## Calculated ionisation energy, electron affinity and minimum direct gap of films that contain hafnium

The table lists the ionisation energy, electron affinity and minimum direct gap of 19 films that contain hafnium. All values were calculated with HSE06@PBE in GPAW. All structures had first been relaxed with PBEsol.

```
crystal          crystal structure                     film  ionisation energy (eV)  electron affinity (eV)  minimum direct gap (eV)
Cs2HfCl6(111)                Fm-3m                    5.9 Å                     7.8                   1.902                     5.93
CaHfO2F2(11-20)                R3m                    3.7 Å                     7.1                   1.281                     5.81
HfGeO4(010)                 P2_1/m                    7.8 Å                     8.7                   2.940                     5.75
HfO2(001)                 I4_1/amd                    7.8 Å                     7.1                   1.630                     5.65
ZrHfO4(010)                   Pmmn                    7.2 Å                     7.1                   1.617                     5.50
Y2HfGeO7(010)                   Cm                   13.9 Å                     6.9                   1.627                     5.37
Zr3Hf2O10(110)                   –   7 Å, Hf at the surface                     7.3                   2.005                     5.25
HfSiO4(100)                 Pmn2_1                    8.9 Å                     7.0                   2.128                     4.91
Li2HfO3(010)                  C2/c                    8.9 Å                     6.8                   1.924                     4.83
HfNF(110)             half-Heusler                   12.7 Å                     5.8                   1.447                     4.59
Hf2In2O7(010)                 C2/m                   13.5 Å                     8.3                   3.983                     4.42
BaLaHfBiO6(001)                  –   9 Å, Bi at the surface                     6.4                   2.142                     4.33
Hf2SO3(001)                      –   10 Å, S at the surface                     7.6                   3.539                     4.02
Hf5S2O8(100)                     –   12 Å, S at the surface                     7.1                   4.455                     2.73
RbHfAgTe3(010)              P2_1/m                    8.3 Å                     5.0                   3.101                     2.01
HfSnS4(110)                   Imma                    7.7 Å                     6.7                   4.931                     1.82
HfSiC2(11-20)                  R3m                    9.9 Å                     4.1                   2.639                     1.74
Hf5Se2O8(100)                    –  12 Å, Se at the surface                     5.7                   4.398                     1.39
HfGeTe4(110)                Cmc2_1                    7.7 Å                     5.1                   3.921                     1.23
```

The ionisation energy of HfGeO4(010) is 8.7 eV, the highest in the table. The ionisation energy of HfSiC2(11-20) is 4.1 eV, the lowest. The table shows a link between the two properties. A higher ionisation energy mostly comes with a larger minimum direct gap. Hf2SO3(001) does not fit the pattern when set beside Y2HfGeO7(010). Its ionisation energy is higher (7.6 eV against 6.9 eV). Its minimum direct gap is smaller (4.02 eV against 5.37 eV). Compare Li2HfO3(010) with HfSnS4(110). Their values of ionisation energy are close, at 6.8 eV and 6.7 eV. Their values of minimum direct gap are not: 4.83 eV and 1.82 eV. Among the crystals, 13 contain oxygen. Their mean ionisation energy is 7.2 eV, against 5.8 eV for the rest.